For 16 crystals of space group P6_3mc, density and elastic constant C44 were computed at the PET-MAD-S 1.6+D3(BJ) level using UPET 0.3.1 and are summarized in the table. The mean atomic mass column is obtained from composition alone, not from the calculations.

\begin{tabular}{lrrr}
\hline
crystal & mean atomic mass (u) & density (g/cm³) & C44 (GPa) \\
\hline
HfSiC2 & 58 & 7.37 & 58.5 \\
Al3GaPN3 & 28 & 3.69 & 84.2 \\
ZrSiC2 & 36 & 4.47 & 55.4 \\
WAsBr & 113 & 9.00 & 6.3 \\
CaAlAsO & 39 & 3.61 & 48.5 \\
Ga2SeS & 63 & 4.55 & 10.1 \\
CaAlBiO & 73 & 5.52 & 30.6 \\
GaInS2 & 62 & 4.34 & 11.0 \\
GaInSe2 & 86 & 5.29 & 8.9 \\
LaTeCl & 101 & 5.01 & 19.9 \\
CaAlPO & 29 & 2.75 & 52.0 \\
Al2SeS & 41 & 2.94 & 7.8 \\
In2SeS & 85 & 5.08 & 9.6 \\
TiSiC2 & 25 & 3.57 & 80.0 \\
MoPBr & 69 & 5.92 & 13.2 \\
CaAlSbO & 51 & 4.06 & 36.8 \\
\hline
\end{tabular}

Al3GaPN3 has the highest elastic constant C44 in the table (84.2 GPa), and WAsBr has the lowest elastic constant C44 (6.3 GPa). Crystals with a higher mean atomic mass tend to have a lower elastic constant C44. CaAlBiO deviates from this trend: its mean atomic mass (73 u) exceeds that of Al2SeS (41 u), yet its elastic constant C44 (30.6 GPa) is higher than that of Al2SeS (7.8 GPa). The homologous series CaAlPO 52.0 GPa, CaAlAsO 48.5 GPa, CaAlSbO 36.8 GPa, CaAlBiO 30.6 GPa shows a monotonic decrease of elastic constant C44.